Calculated net spin moment per atom, density of states near the Fermi level and band gap for single layers

Using VASP 6.6.1 with r2SCAN+rVV10, we obtained the net spin moment per atom, density of states near the Fermi level and band gap of 7 single layers, listed in the table below. Before these calculations, all structures were relaxed with a different method, rev-vdW-DF2.

| crystal | net moment per atom (μB) | DOS within 0.2 eV of the Fermi level (states/eV per atom) | band gap (eV) |
|---|---|---|---|
| MoSn2S6 | 0.19 | 0.232 | 0.0 |
| CoMoSe2S2 | 0.17 | 0.366 | 0.0 |
| HfCrTe2S2 | 0.44 | 0.317 | 0.0 |
| MnOF | 1.33 | 0.172 | 0.0 |
| TaCrTe4 | 0.49 | 0.182 | 0.0 |
| MnFeP2S6 | 0.90 | 0.414 | 0.0 |
| FeI2 | 1.33 | 0.887 | 0.0 |

The mean net spin moment per atom is 0.42 μB for the 4 crystals that contain sulfur and 1.05 μB for the remaining ones. Knowing the density of states near the Fermi level of a crystal here says little about its net spin moment per atom.